## The effective electron mass and effective hole mass of crystals that contain bismuth from calculation

Table 1 lists the effective electron mass and effective hole mass of 7 crystals that contain bismuth. I calculated all values with PBEsol+D3(BJ) in SIESTA.

\begin{tabular}{lrrr}
\hline
crystal & structure & electron mass (mₑ) & hole mass (mₑ) \\
\hline
Ca4Bi2O & I4/mmm & 0.17 & 0.2 \\
Cs2NaBiF6 & Fm-3m & 1.52 & 5.5 \\
Cs2LiBiCl6 & P4/mmm & 0.21 & 2.1 \\
Cs2AgBiF6 & Fm-3m & 0.73 & 0.8 \\
Cs2InBiF6 & Fm-3m & 0.38 & 0.3 \\
K2LiBiCl6 & P4/mmm & 0.20 & 0.2 \\
Cs2CuBiF6 & Fm-3m & 0.93 & 1.0 \\
\hline
\end{tabular}

On the whole, the effective hole mass rises with the effective electron mass: where the effective electron mass is larger, the effective hole mass is mostly larger too. I find a departure from this tendency in Cs2AgBiF6 and Cs2LiBiCl6. The effective electron mass is 0.73 mₑ for Cs2AgBiF6 and 0.21 mₑ for Cs2LiBiCl6, so it is larger for Cs2AgBiF6, yet the effective hole mass of Cs2AgBiF6, 0.8 mₑ, is smaller than the 2.1 mₑ of Cs2LiBiCl6.